Mean nearest-neighbour distance and surface energy calculated for films that contain oxygen

For 15 films that contain oxygen, the mean nearest-neighbour distance and surface energy were calculated with MACE-MPA-0+D3(BJ) using MACE, and the results are collected in the table.

| crystal | crystal structure | film | mean nearest-neighbour distance (Å) | surface energy (J/m²) |
|---|---|---|---|---|
| BaSr4O5(010) | Immm | 5.2 Å | 2.4539 | 0.64 |
| Gd2SeO2(11-20) | P-3m1 | 5.8 Å | 2.3743 | 1.49 |
| Bi4PClO4(010) | C2/m | 7.7 Å | 2.2940 | 0.70 |
| KLaTiO4(100) | P4/nmm | 5.7 Å | 2.0987 | 1.18 |
| ScInO3(11-20) | P3m1 | 8.4 Å | 2.0557 | 1.54 |
| MgSnO2(100) | P4/nmm | 6.2 Å | 2.0281 | 1.03 |
| MgSnO3(11-20) | R-3 | 7.9 Å | 2.0153 | 1.83 |
| Mg2Zn3O5(100) | C2/m | 3.4 Å | 2.0023 | 1.25 |
| Li3AlGa2O6(010) | C2/m | 13.0 Å | 1.9593 | 1.99 |
| HfO2(110) | I4_1/amd | 5.7 Å | 1.9592 | 1.70 |
| TaInO4(010) | P2/c | 5.8 Å | 1.9459 | 1.03 |
| Al2CO(11-20) | P-6m2 | 5.2 Å | 1.9390 | 1.67 |
| Li2PdO2(010) | Immm | 3.8 Å | 1.9320 | 1.11 |
| ScAlMgO4(11-20) | R3m | 6.5 Å | 1.8981 | 1.49 |
| MgGeO3(100) | C2/m | 16.0 Å | 1.8782 | 1.12 |

The surface energy ranged from 0.64 J/m² for BaSr4O5(010) to 1.99 J/m² for Li3AlGa2O6(010), so these two crystals had the lowest and the highest surface energy in the set. The surface energy did not follow the mean nearest-neighbour distance in any clear way across these crystals. For Li3AlGa2O6(010) and TaInO4(010), the mean nearest-neighbour distance was almost the same (1.9593 Å and 1.9459 Å), while the surface energy was clearly different (1.99 J/m² and 1.03 J/m²).